## Work function and density of states near the Fermi level for films that contain titanium

The table below lists the work function and density of states near the Fermi level of 8 films that contain titanium, calculated with PBEsol in GPAW.

```
crystal           crystal structure                     film  work function (eV)  DOS within 0.2 eV of the Fermi level (states/eV per atom)
Ti4AlSi3(001)                     –  10 Å, Al at the surface                4.25                                                      0.782
TiNbC2(10-10)                  R-3m                    5.4 Å                4.05                                                      0.632
ScTiFe2Sb2(110)                   –   8 Å, Sc at the surface                3.72                                                      1.039
Hf3Ti2C5(010)                  Immm                    6.8 Å                4.13                                                      0.166
Ti2Al3Si(010)                     –  12 Å, Si at the surface                3.97                                                      0.542
ZrTiSi4(110)                   C2/m                    3.5 Å                3.21                                                      0.875
Ti2Pt6Si3Ge(100)                  –   7 Å, Ti at the surface                4.60                                                      0.531
Ti2N(001)                    rutile                    6.0 Å                3.19                                                      1.067
```

There is a general tendency for the density of states near the Fermi level to be lower in crystals whose work function is larger, with some departures. One departure from the trend: Ti4AlSi3(001) has a larger work function than Ti2Al3Si(010) (4.25 eV versus 3.97 eV), while its density of states near the Fermi level is higher (0.782 states/eV per atom versus 0.542 states/eV per atom). At the upper end of the density of states near the Fermi level values is Ti2N(001) with 1.067 states/eV per atom. At the lower end is Hf3Ti2C5(010) with 0.166 states/eV per atom.